### Results for arsenic-doped crystals that contain selenium: substitution energy, change in volume per atom, distance to the site's neighbours and maximum gap near the Fermi level

Using the unnamed code with r2SCAN+D3(BJ), we computed substitution energy, change in volume per atom, distance to the site's neighbours and maximum gap near the Fermi level for 14 arsenic-doped crystals that contain selenium. The values follow.

```
crystal       crystal structure                      defect  substitution energy (eV)  change in volume (%)  mean distance to neighbours (Å)  max. gap near the Fermi level (eV)
Ga3In3Te4Se2                 Cm  As-doped, cell of 36 atoms                     1.154                  -2.6                             2.54                               0.654
KNaSe              half-Heusler  As-doped, cell of 24 atoms                     3.232                   1.1                             3.18                               1.572
InSe                   P6_3/mmc  As-doped, cell of 32 atoms                     1.772                  -0.4                             2.58                               0.530
WSeS                      P-6m2  As-doped, cell of 24 atoms                     1.715                  -0.2                             2.53                               0.650
SnSeS                      P3m1  As-doped, cell of 27 atoms                     1.936                  -1.8                             2.69                               0.722
In2SeS                      R3m  As-doped, cell of 32 atoms                     1.949                   0.2                             2.58                               0.606
WMoSe4                    P-6m2  As-doped, cell of 24 atoms                     1.590                  -0.8                             2.52                               0.634
Bi2Sb2Te3Se3                R3m  As-doped, cell of 40 atoms                     0.901                  -1.8                             2.74                               0.216
Bi3SbTe5Se                  R3m  As-doped, cell of 40 atoms                     1.249                  -1.4                             2.85                               0.535
Sb2TeSe2                    R3m  As-doped, cell of 35 atoms                     1.087                  -0.9                             2.91                               0.501
Se                       P3_121  As-doped, cell of 27 atoms                     0.515                  -3.2                             2.42                               0.529
Sb2Se3                     Pnma  As-doped, cell of 40 atoms                     1.375                  -0.5                             2.69                               0.907
Sb2Te2Se                   R-3m  As-doped, cell of 65 atoms                     1.043                  -0.7                             2.92                               0.222
BiSbTeSe2                   R3m  As-doped, cell of 35 atoms                     0.847                  -1.6                             2.72                               0.422
```

Broadly, a crystal with a higher substitution energy also has a larger maximum gap near the Fermi level. An exception: As-doped InSe has the higher substitution energy (1.772 eV against 1.154 eV for As-doped Ga3In3Te4Se2) but a smaller maximum gap near the Fermi level (0.530 eV against 0.654 eV).

Compared with As-doped Sb2Se3, As-doped In2SeS too has a higher substitution energy (1.949 eV to 1.375 eV) and yet a smaller maximum gap near the Fermi level (0.606 eV to 0.907 eV). The substitution energy spans from 0.515 eV for As-doped Se to 3.232 eV for As-doped KNaSe.

The energies given are for neutral defects and for exchange of atoms with the pure elements.